Defect formation energy and maximum gap near the Fermi level of point defects in crystals that contain tungsten

Below are calculated values of the defect formation energy and maximum gap near the Fermi level for 17 point defects in crystals that contain tungsten, obtained with PBE+D3(BJ) in GPAW.

| crystal | crystal structure | defect | defect formation energy (eV) | max. gap near the Fermi level (eV) |
|---|---|---|---|---|
| WMoS4 | P-3m1 | S-on-Mo antisite, cell of 48 atoms | 5.87 | 0.284 |
| WMoSe3S | P3m1 | Se-on-W antisite, −2% biaxial strain in the (0001) plane, cell of 24 atoms | 5.73 | 0.389 |
| W3MoS8 | Imm2 | S-on-W antisite (site 2 of 2), cell of 24 atoms | 5.72 | 0.331 |
| W2Se3S | P3m1 | S vacancy, cell of 23 atoms | 3.83 | 0.444 |
| W2SeS3 | Pmn2_1 | S vacancy (site 2 of 3), cell of 23 atoms | 3.63 | 0.273 |
| WMoTeSe3 | P3m1 | Se vacancy (site 2 of 3), cell of 23 atoms | 3.49 | 0.279 |
| WSe2 | P6_3/mmc | Se-on-W antisite, +1% biaxial strain in the (0001) plane, cell of 24 atoms | 2.94 | 0.339 |
| W3MoSeS7 | P3m1 | Se vacancy, cell of 47 atoms | 2.69 | 0.485 |
| WS2 | P6_3/mmc | H interstitial, cell of 25 atoms | 1.66 | 0.507 |
| WMoTeS3 | P3m1 | Te-on-S antisite (site 1 of 3), cell of 24 atoms | 1.25 | 0.435 |
| WMo3Se8 | Pmm2 | W-on-Mo antisite (site 1 of 3), cell of 24 atoms | 0.35 | 0.755 |
| WMoO4 | P-6m2 | Mo-on-W antisite, cell of 24 atoms | 0.04 | 0.482 |
| WMoSe2S2 | Cm | Mo-on-W antisite (next to 2 S and 4 Se), cell of 24 atoms | −0.32 | 0.733 |
| WMoSe4 | P-6m2 | Mo-on-W antisite, +3% biaxial strain in the (0001) plane, cell of 24 atoms | −0.39 | 0.616 |
| W3MoSe7S | P3m1 | S-on-Se antisite (site 7 of 7), cell of 36 atoms | −0.51 | 0.760 |
| WSeS | P-6m2 | S-on-Se antisite (site 1 of 2), cell of 36 atoms | −0.64 | 0.628 |
| WMoSeS3 | P3m1 | Li interstitial, cell of 25 atoms | −0.70 | 0.768 |

- There is a general tendency for the maximum gap near the Fermi level to be smaller where the defect formation energy is higher.
- The Se-on-W antisite in WMoSe3S and the Se vacancy in WMoTeSe3 go against this tendency: with a defect formation energy of 5.73 eV, the Se-on-W antisite in WMoSe3S exceeds the Se vacancy in WMoTeSe3 (3.49 eV) in this respect, yet its maximum gap near the Fermi level, 0.389 eV, is larger than that of the Se vacancy in WMoTeSe3, 0.279 eV.
- The highest defect formation energy in the table belongs to the S-on-Mo antisite in WMoS4, at 5.87 eV, while the Li interstitial in WMoSeS3 has the lowest, at −0.70 eV.

All defects are taken as neutral, with energies referred to atoms exchanged with the pure elements.